**Results for elemental crystals: maximum zone-centre phonon frequency without LO shift and Debye temperature**

We calculated the maximum zone-centre phonon frequency without LO shift and Debye temperature of 15 elemental crystals. The calculations used PET-MAD-S 1.6 and were run in UPET 0.3.1.

```
crystal	structure	max. phonon at Γ, no LO shift (cm⁻¹)	elastic Debye temperature (K)
C	diamond	1263.94	2141.6
Si	diamond	510.57	596.5
Si	P6_3/mmc	508.62	594.4
Si	Ia-3	453.42	627.2
Li	R-3m	281.75	411.2
Ge	R-3	261.90	324.1
Mg	hcp	256.54	398.4
Cu	hcp	255.61	341.1
Ge	Ia-3	247.88	321.3
Ru	hcp	227.92	487.9
Ti	hcp	190.66	324.3
Sb	R-3m	160.08	192.1
Zr	hcp	155.11	259.3
Te	P3_121	137.83	118.2
Lu	hcp	107.20	152.5
```

Of all crystals in the table, C has the highest Debye temperature and Te the lowest. The maximum zone-centre phonon frequency without LO shift and the Debye temperature tend to rise together. A higher maximum zone-centre phonon frequency without LO shift usually comes with a higher Debye temperature. An exception to the trend: Ge (R-3) has a higher maximum zone-centre phonon frequency without LO shift than Ru (261.90 cm⁻¹ against 227.92 cm⁻¹), but a lower Debye temperature (324.1 K against 487.9 K).